### Computed volume per atom, density and formation energy across crystals of space group P-6m2 that contain copper

The table lists volume per atom, density and formation energy for 9 crystals of space group P-6m2 that contain copper, all calculated with PET-OMat-S in UPET 0.3.1. These calculations do not show whether all of these crystals can be made. Some exist only on paper.

| crystal | volume per atom (Å³) | density (g/cm³) | formation energy (eV/atom) |
|---|---|---|---|
| CoNi2Cu | 11.03 | 9.03 | 0.016 |
| Rb4CuSbBr3 | 47.63 | 2.97 | -1.110 |
| Al2NiCu | 13.01 | 5.62 | -0.313 |
| Ga6CuRu | 16.39 | 7.38 | -0.054 |
| NiCu3 | 11.48 | 9.02 | 0.014 |
| Rb4CuPBr3 | 42.12 | 2.96 | -1.191 |
| AlCu3 | 12.69 | 7.12 | -0.053 |
| Rb4CuAsBr3 | 43.83 | 3.03 | -1.169 |
| Na2LiCuS2 | 18.09 | 2.76 | -0.914 |

The highest density in the table is that of CoNi2Cu (9.03 g/cm³), the lowest that of Na2LiCuS2 (2.76 g/cm³). Most crystals with a higher density have a higher formation energy too, but the trend is not strict. Against the trend, Rb4CuAsBr3 has a formation energy of -1.169 eV/atom, lower than the -0.914 eV/atom of Na2LiCuS2, even though its density of 3.03 g/cm³ is higher than the 2.76 g/cm³ of Na2LiCuS2. Replacing one element by the next one down its group does not change the density in one direction: Rb4CuPBr3 2.96 g/cm³, Rb4CuAsBr3 3.03 g/cm³, Rb4CuSbBr3 2.97 g/cm³.